Band gap and density calculated for crystals of space group P-3m1 that contain oxygen

The following table gives the band gap and density of 9 crystals of space group P-3m1 that contain oxygen, as calculated in VASP with r2SCAN. The mean atomic mass is taken from the formula of each crystal and was not calculated.

<table>
<tr><th>crystal</th><th>band gap (eV)</th><th>density (g/cm³)</th><th>mean atomic mass (u)</th></tr>
<tr><td>Hf2NbO6</td><td>0.00</td><td>9.6</td><td>61</td></tr>
<tr><td>Sr3Ta2NbO9</td><td>0.00</td><td>7.2</td><td>57</td></tr>
<tr><td>Ba2SrSn3O9</td><td>1.74</td><td>6.9</td><td>57</td></tr>
<tr><td>Ba3MgNb2O9</td><td>3.28</td><td>6.2</td><td>51</td></tr>
<tr><td>Y2SeO2</td><td>2.58</td><td>5.5</td><td>58</td></tr>
<tr><td>BaSr2Ti3O9</td><td>2.23</td><td>5.4</td><td>40</td></tr>
<tr><td>CsRe2BiO8</td><td>0.00</td><td>5.3</td><td>70</td></tr>
<tr><td>Sr4Nb2O9</td><td>3.51</td><td>4.9</td><td>45</td></tr>
<tr><td>HfSiO4</td><td>4.36</td><td>3.4</td><td>45</td></tr>
</table>

The band gap and the mean atomic mass mostly move in opposite directions. A crystal with a larger band gap usually has a lower mean atomic mass. Compare Ba3MgNb2O9 and BaSr2Ti3O9: the band gap is larger for Ba3MgNb2O9 (3.28 eV as opposed to 2.23 eV), yet the mean atomic mass of Ba3MgNb2O9 is higher, at 51 u against 40 u.